Below are 10 crystals of space group R3m with their density and mean nearest-neighbour distance. The values were calculated with PBEsol, using Quantum ESPRESSO 7.5. The mean atomic mass is not an output of the calculations but is fixed by the formula.

```json
[
  {"crystal": "BeHg4Te4Se", "density (g/cm³)": 7.50, "mean nearest-neighbour distance (Å)": 2.65, "mean atomic mass (u)": 140.07},
  {"crystal": "TiNi9Mo2", "density (g/cm³)": 9.30, "mean nearest-neighbour distance (Å)": 2.49, "mean atomic mass (u)": 64.00},
  {"crystal": "AlAgSe2", "density (g/cm³)": 4.92, "mean nearest-neighbour distance (Å)": 2.42, "mean atomic mass (u)": 73.20},
  {"crystal": "Ta2Ni3Ru2Si8", "density (g/cm³)": 7.32, "mean nearest-neighbour distance (Å)": 2.39, "mean atomic mass (u)": 64.32},
  {"crystal": "Y2Sc3Al2N7", "density (g/cm³)": 4.91, "mean nearest-neighbour distance (Å)": 2.22, "mean atomic mass (u)": 33.19},
  {"crystal": "Mo3N2", "density (g/cm³)": 9.57, "mean nearest-neighbour distance (Å)": 2.14, "mean atomic mass (u)": 63.17},
  {"crystal": "NaAlBrN", "density (g/cm³)": 2.54, "mean nearest-neighbour distance (Å)": 2.11, "mean atomic mass (u)": 35.97},
  {"crystal": "ScInCdO4", "density (g/cm³)": 5.86, "mean nearest-neighbour distance (Å)": 2.10, "mean atomic mass (u)": 48.03},
  {"crystal": "GaIn4N5", "density (g/cm³)": 6.81, "mean nearest-neighbour distance (Å)": 2.09, "mean atomic mass (u)": 59.90},
  {"crystal": "CuRh2N2Cl2", "density (g/cm³)": 6.38, "mean nearest-neighbour distance (Å)": 2.05, "mean atomic mass (u)": 52.61}
]
```

Crystals with a higher mean atomic mass mostly have a larger mean nearest-neighbour distance as well, though not without exceptions. GaIn4N5 and Y2Sc3Al2N7 go against this. The mean atomic mass of GaIn4N5 is higher (59.90 u against 33.19 u), but its mean nearest-neighbour distance is smaller (2.09 Å against 2.22 Å). CuRh2N2Cl2 and NaAlBrN do not fit the tendency either. With 52.61 u, the mean atomic mass of CuRh2N2Cl2 is higher than the 35.97 u of NaAlBrN, but the mean nearest-neighbour distance of CuRh2N2Cl2 is smaller, at 2.05 Å against 2.11 Å. Of the crystals in the table, BeHg4Te4Se has the largest mean nearest-neighbour distance, 2.65 Å, and CuRh2N2Cl2 the smallest mean nearest-neighbour distance, 2.05 Å.